**Crystals of space group P-4m2 and their calculated elastic constant C44, elastic constant C33, formation energy and longitudinal speed of sound**

The table below lists the elastic constant C44, elastic constant C33, formation energy and longitudinal speed of sound of 8 crystals of space group P-4m2, all calculated with r2SCAN in VASP.

\begin{tabular}{lrrrr}
\hline
crystal & C44 (GPa) & C33 (GPa) & formation energy (eV/atom) & longitudinal speed of sound (km/s) \\
\hline
HgCdTe2 & 20 & 51.1 & -0.374 & 3.0 \\
MgHgSe2 & 23 & 58.5 & -0.845 & 3.5 \\
MgHgS2 & 26 & 67.0 & -0.918 & 4.1 \\
In2SbAs & 32 & 71.9 & -0.294 & 3.8 \\
Al3CuAs2S2 & 50 & 111.7 & -0.771 & 6.1 \\
SiGe2Sn & 57 & 114.5 & 0.073 & 5.2 \\
B2AsP & 175 & 324.8 & -0.285 & 9.3 \\
SiC3 & 321 & 699.8 & 0.383 & 14.1 \\
\hline
\end{tabular}

The formation energy and the elastic constant C33 broadly rise together: a higher formation energy usually comes with a higher elastic constant C33. HgCdTe2 and MgHgS2 run against this tendency. Although the formation energy of HgCdTe2 is higher, -0.374 eV/atom as against -0.918 eV/atom, its elastic constant C33 (51.1 GPa) is lower than that of MgHgS2 (67.0 GPa). At one end of the range sits SiC3, whose formation energy is 0.383 eV/atom, and at the other end sits MgHgS2, with -0.918 eV/atom.